### Crystals that contain indium, calculated formation energy and minimum direct gap

Listed are 9 crystals that contain indium with their formation energy and minimum direct gap, all computed at the PBE level in VASP 6.6.1. Such calculations leave open whether all of these crystals can be made, and some have never existed beyond paper.

```
crystal,structure,formation energy (eV/atom),minimum direct gap (eV)
GaIn2BP4,Pm,-0.0584,0.21
Ga2InBN4,P3m1,-0.1097,0.73
YIn3N4,R-3m,-0.2062,0.47
AlGaIn3N5,Cm,-0.2646,0.33
Ga2In2AsP3,Pm,-0.2939,0.38
Al3Ga4InN8,Cm,-0.7106,1.74
In4GeO8,C2/m,-1.4894,1.11
ScInO3,I4/mcm,-1.9449,1.49
Ga3InB4O12,R32,-2.0701,2.59
```

The highest formation energy belongs to GaIn2BP4 (-0.0584 eV/atom), the lowest formation energy to Ga3InB4O12 (-2.0701 eV/atom). Minimum direct gap and formation energy tend to run opposite ways: a larger minimum direct gap mostly means a lower formation energy. Ga2InBN4 and AlGaIn3N5 run against the tendency. Ga2InBN4 has the larger minimum direct gap, 0.73 eV against 0.33 eV, yet the higher formation energy, -0.1097 eV/atom against -0.2646 eV/atom.